Table 1 gives calculated values of mean nearest-neighbour distance and band gap for 13 crystals of space group Cm. The calculations used optPBE-vdW and were run in VASP. The column of mean atomic masses is derived from the formulas, not from the calculations.

| crystal | mean atomic mass (u) | mean nearest-neighbour distance (Å) | band gap (eV) |
|---|---|---|---|
| Zr3SnO8 | 43.36 | 2.019 | 3.5 |
| Al2Co4Si3Ge | 44.66 | 2.323 | 0.0 |
| ZrSn3O8 | 47.95 | 2.018 | 1.7 |
| Ba3SrCu4O8 | 55.11 | 2.082 | 0.0 |
| Ti5Se3S | 56.48 | 2.557 | 0.0 |
| Ga3InTe2S4 | 70.74 | 2.409 | 1.8 |
| GaIn3Te2S4 | 79.76 | 2.486 | 1.5 |
| Zr5Se3S | 80.57 | 2.737 | 0.0 |
| Nb5Se3S | 81.50 | 2.614 | 0.0 |
| Mg4BeCdTe6 | 82.02 | 2.677 | 2.1 |
| Cu4SiGeTe6 | 93.37 | 2.590 | 0.0 |
| W4Te5S3 | 122.46 | 2.564 | 0.8 |
| Hf5Se3S | 129.05 | 2.720 | 0.0 |

The mean nearest-neighbour distance ranges from 2.018 Å for ZrSn3O8 to 2.737 Å for Zr5Se3S. In most cases, a larger mean nearest-neighbour distance goes with a higher mean atomic mass. One exception concerns Zr5Se3S and W4Te5S3. Of the two, Zr5Se3S has the larger mean nearest-neighbour distance, at 2.737 Å compared with 2.564 Å. Its mean atomic mass of 80.57 u is nevertheless lower than the 122.46 u found for W4Te5S3. A single element is replaced by the next one down its group in the series Ti5Se3S 2.557 Å, Zr5Se3S 2.737 Å, Hf5Se3S 2.720 Å. The mean nearest-neighbour distance shows no steady trend across these replacements.